## Calculated maximum atomic spin moment and maximum gap near the Fermi level of point defects in crystals that contain sulfur

In VASP, with PBE+D3(BJ), the maximum atomic spin moment and maximum gap near the Fermi level were calculated for 11 point defects in crystals that contain sulfur, and the table reports the results.

\begin{tabular}{lrrrr}
\hline
crystal & crystal structure & defect & max. spin moment of an atom (μB) & max. gap near the Fermi level (eV) \\
\hline
MoS2 & P6\_3/mmc & Bi-doped, cell of 24 atoms & 0.149 & 0.54 \\
InS & C2/m & S-on-In antisite, +1\% biaxial strain in the (001) plane, cell of 36 atoms & 0.203 & 0.49 \\
Ga3InSe3S & P3m1 & Se-on-In antisite, cell of 32 atoms & 0.318 & 0.71 \\
HfS3 & P2\_1/m & V-doped, +1.5\% biaxial strain in the (001) plane, cell of 32 atoms & 1.048 & 0.69 \\
ZnCdP2S6 & C2 & P vacancy, cell of 29 atoms & 0.360 & 0.56 \\
AlPS4 & P222 & F-doped, cell of 24 atoms & 0.228 & 1.70 \\
Bi4Te3S3 & C2/m & Bi vacancy (site 1 of 2), cell of 29 atoms & 0.239 & 0.25 \\
CeZrS2O2 & R3m & S vacancy (next to 3 Ce), cell of 23 atoms & 0.530 & 0.95 \\
Al2SeS & P-6m2 & I-doped, cell of 72 atoms & 0.013 & 1.08 \\
SnS2 & CdI2 type & Sn vacancy, +1.6\% biaxial strain in the (0001) plane, cell of 26 atoms & 0.296 & 0.42 \\
Sb2S3 & C2/m & S-on-Sb antisite (3-fold site), cell of 30 atoms & 0.210 & 0.27 \\
\hline
\end{tabular}

The maximum atomic spin moment gives no clear indication of the maximum gap near the Fermi level here. Of all entries, V-doped HfS3 shows the largest maximum atomic spin moment and I-doped Al2SeS the smallest, with 1.048 μB and 0.013 μB respectively.